Calculated effective hole mass and minimum direct gap of crystals of four elements

The table holds effective hole mass and minimum direct gap for 15 crystals of four elements. The values come from AM05 calculations run in VASP. The crystal structures were relaxed beforehand with PBEsol. Whether each of these crystals can be made is not shown by such calculations. Some of them exist only on paper.

| crystal | structure | hole mass (mₑ) | minimum direct gap (eV) |
|---|---|---|---|
| AlInB2P4 | Amm2 | 0.265 | 0.3 |
| Cs2Ge2BrCl5 | Cmmm | 0.059 | 0.5 |
| RbLaHf2S6 | P4/mmm | 0.684 | 0.7 |
| MgPb2Se2S | Cmc2_1 | 0.208 | 1.1 |
| YAlGa2P4 | Pm | 0.968 | 1.1 |
| TlPbI2Br | P4/mmm | 0.112 | 1.1 |
| Sr2NbSbO6 | I4/m | 0.313 | 1.2 |
| Mg2ZnGeO4 | P4mm | 1.479 | 1.8 |
| ScZnInO4 | R3m | 1.922 | 1.9 |
| ZrTiPb2O6 | P4mm | 0.521 | 2.1 |
| ScZnAlO4 | R3m | 1.086 | 2.6 |
| HfSi2GeO8 | Imm2 | 1.567 | 2.7 |
| LaYAl2O6 | I-42m | 1.082 | 3.6 |
| Sr2ZrSnO6 | P4/m | 1.138 | 3.9 |
| MgZnSi2N4 | Pc | 1.143 | 4.1 |

As a rule, a larger effective hole mass goes with a larger minimum direct gap, though not in every case. Mg2ZnGeO4 goes against this: its effective hole mass is larger than that of LaYAl2O6 (1.479 mₑ against 1.082 mₑ), yet its minimum direct gap is smaller (1.8 eV against 3.6 eV). Averaged over the 4 crystals that contain zinc, the effective hole mass is 1.407 mₑ. For the remaining crystals it is 0.629 mₑ. The largest effective hole mass in the table belongs to ScZnInO4 (1.922 mₑ), the smallest to Cs2Ge2BrCl5 (0.059 mₑ).